Below are 14 crystals that contain lanthanum with their minimum direct gap, minimum optical phonon frequency and maximum zone-centre phonon frequency without LO shift. The values were calculated with PBE, using the unnamed plane-wave code.

```
crystal                    minimum direct gap (eV)  min. optical phonon at Γ (cm⁻¹)  max. phonon at Γ, no LO shift (cm⁻¹)
La2LuYO6 (Pm)                                  4.1                               75                                   532
La4N2O3 (Pnnm)                                 2.3                               12                                   564
LaAgPbTeO6 (F-43m)                             0.3                             −249                                   638
LaAlO3 (cubic perovskite)                      3.6                              135                                   639
LaSc2BiO6 (P-3m1)                              2.2                               32                                   646
KLaTi2O6 (P4/mmm)                              2.1                             −122                                   707
LaTi2AgO6 (P4/mmm)                             2.1                              −70                                   715
La2BeSb2Te (P-6m2)                             0.9                               21                                   727
NaLaZr2O6 (Cm)                                 3.8                              −60                                   738
NaSrLaTeO6 (F-43m)                             3.0                             −219                                   750
LaYNb2O8 (C2)                                  3.8                               97                                   782
LaNbO4 (I4_1/a)                                4.2                               90                                   783
LaTaPb2O6 (Amm2)                               2.9                               33                                   810
LaScSi2O7 (C2)                                 4.8                               75                                   930
```

The minimum direct gap ranges from 0.3 eV for LaAgPbTeO6 to 4.8 eV for LaScSi2O7. As a tendency, a higher minimum optical phonon frequency goes with a larger minimum direct gap.

Compare La2BeSb2Te with NaSrLaTeO6: minimum optical phonon frequency 21 cm⁻¹ against −219 cm⁻¹, minimum direct gap 0.9 eV against 3.0 eV. The minimum optical phonon frequency of La2BeSb2Te is higher, and still its minimum direct gap is smaller. Averaged over the 3 crystals that contain tellurium, the minimum direct gap is 1.4 eV, against 3.3 eV for the rest. One point on the phonon frequencies: the negative values are imaginary frequencies, which means this form of the structure is not stable. Calculations of this kind do not show whether all of these crystals can be made, and some of them exist only on paper.